Listed below are 11 crystals that contain oxygen with their maximum zone-centre phonon frequency without LO shift and elastic constant C33. These are calculated values, obtained with MACE-MPA-0 in MACE.

```
crystal             max. phonon at Γ, no LO shift (cm⁻¹)  C33 (GPa)
Zn3CdO4 (P4/mmm)                                   494.9     228.36
ZrHfNO (R3m)                                       502.3     342.48
MgZn4CoO6 (P3m1)                                   524.7     187.16
SrHfO2 (R3m)                                       536.4     141.85
YbLaTi2O6 (P4/mmm)                                 618.1     315.27
ZrHf2NbO8 (I-42m)                                  652.2     320.28
AlInO3 (R32)                                       654.6     277.43
Ca2NbAlO6 (P4/mmm)                                 749.9     294.43
TaInSi2O8 (I-4m2)                                  978.1     406.56
Ba2HfSi2O8 (P4bm)                                 1017.3      83.76
Ca2HgB2O6 (R-3m)                                  1177.4     162.06
```

As far as this table shows, the elastic constant C33 gives no clear indication of the maximum zone-centre phonon frequency without LO shift. The elastic constant C33 is highest for TaInSi2O8 and lowest for Ba2HfSi2O8, at 406.56 GPa and 83.76 GPa.